**Calculated defect formation energy and gap between filled and empty levels of point defects in crystals that contain tin**

Table contents: defect formation energy and gap between filled and empty levels of 16 point defects in crystals that contain tin, from PBEsol calculations performed with GPAW.

| crystal | crystal structure | defect | defect formation energy (eV) | gap between filled and empty levels (eV) |
|---|---|---|---|---|
| Si3Ge2SnN8 | Pm | Si-on-Ge antisite (site 1 of 2), cell of 28 atoms | -2.339 | 2.625 |
| Sn2SeS3 | Imm2 | Li interstitial, cell of 25 atoms | -1.839 | 0.000 |
| NbCoSn | I-4m2 | O interstitial, −1.5% biaxial strain in the (001) plane, cell of 25 atoms | -0.429 | 0.200 |
| SnBiSbTe4 | – | Bi-on-Sb antisite, sheet, cell of 28 atoms | -0.249 | 0.651 |
| Ge3Sn3N8 | R-3m | Sn-on-Ge antisite, cell of 28 atoms | 0.612 | 0.867 |
| SnPbTe2 | P4/nmm | Te vacancy (next to 5 Pb and 1 Sn), cell of 31 atoms | 1.921 | 0.000 |
| GeSnSeS | R3m | S vacancy, cell of 27 atoms | 2.139 | 0.000 |
| Si5GeSn2 | Cmm2 | Sn vacancy, cell of 31 atoms | 2.185 | 0.000 |
| PtSnS4 | Imma | S-on-Pt antisite, cell of 24 atoms | 2.526 | 0.691 |
| SiSnC2 | P3m1 | C vacancy (next to 3 Si and 1 Sn), cell of 35 atoms | 2.720 | 0.000 |
| Si2GeSn3N8 | Pm | Sn-on-Si antisite (site 2 of 2), cell of 28 atoms | 3.187 | 1.085 |
| Zr2NiPdSn2 | R3m | Pd-on-Zr antisite (10-fold site), cell of 24 atoms | 3.316 | 0.000 |
| SiSn3O8 | Immm | O vacancy (next to 1 Si and 2 Sn), cell of 35 atoms | 3.624 | 1.544 |
| SiGeSn2O8 | Cmm2 | O vacancy (site 2 of 4), cell of 23 atoms | 4.301 | 1.548 |
| SiGeSnN4 | Pm | N vacancy (site 4 of 8), cell of 27 atoms | 4.801 | 0.000 |
| Si2SnO6 | C2 | O vacancy (site 2 of 3), cell of 35 atoms | 5.138 | 2.848 |

No correlation between gap between filled and empty levels and defect formation energy can be identified from these values. Averaged over the 3 crystals that contain oxygen, the gap between filled and empty levels is 1.980 eV. The other crystals average 0.471 eV. The defects considered carry no charge, and the elemental phases serve as the source and sink of exchanged atoms.